**Calculated outward shift of the neighbours, defect formation energy and maximum shift of a host atom of point defects in crystals that contain germanium**

The outward shift of the neighbours, defect formation energy and maximum shift of a host atom shown here for 8 point defects in crystals that contain germanium come from MACE-MPA-0 calculations run in MACE 0.3.16.

```
crystal    crystal structure                                      defect  mean outward shift of neighbours (Å)  defect formation energy (eV)  max. shift of a host atom (Å)
Y2MgGe2               P4/mbm                 Y vacancy, cell of 29 atoms                                -0.023                           2.8                            0.1
Zn4GeSnO8              F-43m         Sn-on-Zn antisite, cell of 28 atoms                                -0.016                           1.4                            0.1
Pt4Si3Ge                  Pm  Pt vacancy (site 1 of 4), cell of 31 atoms                                -0.117                           1.8                            0.2
Si11Ge                  Pmm2  Si vacancy (site 3 of 7), cell of 23 atoms                                -0.246                           2.7                            0.3
SiGe5N8                  I-4  Ge vacancy (site 2 of 2), cell of 27 atoms                                 0.084                           8.3                            0.4
SiGeSn2O8               Cmmm                Sn vacancy, cell of 23 atoms                                 0.118                           9.1                            0.4
Si3GeO8                 C2/m   O vacancy (site 3 of 3), cell of 35 atoms                                -0.114                           5.8                            0.6
Si4GeC3                P-43m                Si vacancy, cell of 31 atoms                                -0.417                           0.7                            1.7
```

Knowing the maximum shift of a host atom of a crystal here doesn't tell you much about its outward shift of the neighbours. All defects here are neutral. Their energies refer to atoms exchanged with the pure elements.